## Calculated band gap, effective hole mass and volume per atom of crystals of three elements

The table lists the band gap, effective hole mass and volume per atom of 10 crystals of three elements, calculated with LDA in CP2K 2026.2. Unlike the other columns, the mean atomic mass follows directly from the formula.

| crystal | structure | band gap (eV) | hole mass (mₑ) | volume per atom (Å³) | mean atomic mass (u) |
|---|---|---|---|---|---|
| MgSn5O6 | P4mm | 0.3 | 1.3 | 16.854 | 59.5 |
| B5P3N2 | R3m | 0.5 | 0.3 | 9.112 | 17.5 |
| ZrSO | P4/nmm | 0.6 | 0.4 | 13.127 | 46.4 |
| GaB3As4 | P-43m | 0.5 | 0.2 | 15.327 | 50.2 |
| CaMg2As2 | P-3m1 | 1.3 | 0.2 | 22.450 | 47.7 |
| Al3InP4 | P-4m2 | 1.4 | 0.3 | 21.124 | 40.0 |
| RbCaBr3 | cubic perovskite | 3.9 | 1.2 | 33.835 | 73.1 |
| Ca2IBr3 | P-6m2 | 3.2 | 2.2 | 39.265 | 74.5 |
| GaBS2 | P-6m2 | 1.2 | 0.7 | 16.435 | 36.2 |
| ZrPCl | P3m1 | 1.6 | 1.1 | 21.987 | 52.5 |

The band gap ranges from 0.3 eV for MgSn5O6 to 3.9 eV for RbCaBr3. Crystals with a larger band gap tend to have a larger volume per atom. ZrSO and MgSn5O6 run against this tendency: ZrSO has the larger band gap (0.6 eV against 0.3 eV), yet its volume per atom is smaller (13.127 Å³ against 16.854 Å³). The mean band gap is 2.8 eV among the 3 crystals that contain calcium and 0.9 eV among the others.